Computed band gaps of crystals that contain barium

What you see in the table are the band gaps of 8 crystals that contain barium, calculated with SCAN using GPAW. One thing to keep in mind is that the structures were relaxed with r2SCAN before these calculations were done. The column with the mean atomic mass needs no calculation at all. You can read it off the formula.

```
crystal             band gap (eV)  mean atomic mass (u)
BaSiF6 (R-3m)                8.69                 34.93
BaSr2Cl6 (P-6)               5.11                 58.36
BaZr2PbO6 (Amm2)             3.98                 62.30
BaZr2PbO6 (I-42m)            3.66                 62.30
BaZnAsF (P4/nmm)             0.48                 74.16
BaHgAsF (P4/nmm)             0.00                107.96
BaTi2PbS6 (P4/mmm)           0.00                 63.26
BaSi2 (CdI2 type)            0.00                 64.50
```

In general, a higher mean atomic mass comes with a smaller band gap in this table, with some exceptions. BaZnAsF and BaTi2PbS6 go against the trend. BaZnAsF has the higher mean atomic mass of the two (74.16 u versus 63.26 u), but its band gap of 0.48 eV is larger than the 0.00 eV we get for BaTi2PbS6. Take BaZr2PbO6 (I-42m) and BaTi2PbS6, with mean atomic mass values of 62.30 u and 63.26 u. Those are nearly the same, but the band gap comes out as 3.66 eV for BaZr2PbO6 (I-42m) and 0.00 eV for BaTi2PbS6.